The table below lists the density, estimated Vickers hardness and transverse speed of sound of 11 crystals that contain gallium, calculated with r2SCAN in VASP. The mean atomic mass depends only on the formula, so it is not a result of the calculations.

```
crystal             density (g/cm³)  estimated Vickers hardness (GPa)  transverse speed of sound (km/s)  mean atomic mass (u)
GaBPN (Pmn2_1)                  4.4                                20                             5.449                    31
Ga3BN4 (P-43m)                  5.8                                22                             5.019                    35
AlGaPN (Pmn2_1)                 3.9                                10                             4.153                    35
GaB2As3 (P3m1)                  5.3                                13                             4.005                    53
GaAlAs2 (P-4m2)                 4.5                                 7                             3.220                    62
GaIn2N3 (P3m1)                  6.6                                10                             3.127                    57
Ga6As5N (P31m)                  5.5                                 8                             3.103                    67
GaIn5N6 (P31m)                  6.8                                10                             3.064                    61
Al3GaSb2As2 (Cmm2)              4.3                                 6                             2.972                    68
GaIn2P3 (P3m1)                  4.5                                 6                             2.948                    65
GaAlSb2 (R3m)                   4.8                                 5                             2.598                    85
```

The transverse speed of sound ranges from 2.598 km/s for GaAlSb2 to 5.449 km/s for GaBPN. Where the mean atomic mass is higher, the transverse speed of sound is usually lower. The rule does not hold for every pair. Although GaAlAs2 has the higher mean atomic mass (62 u, compared with 57 u for GaIn2N3), its transverse speed of sound of 3.220 km/s is higher than the 3.127 km/s of GaIn2N3. If we split the table into crystals that contain boron and those that do not, the 3 in the first group have a mean transverse speed of sound of 4.824 km/s and the rest a mean of 3.148 km/s.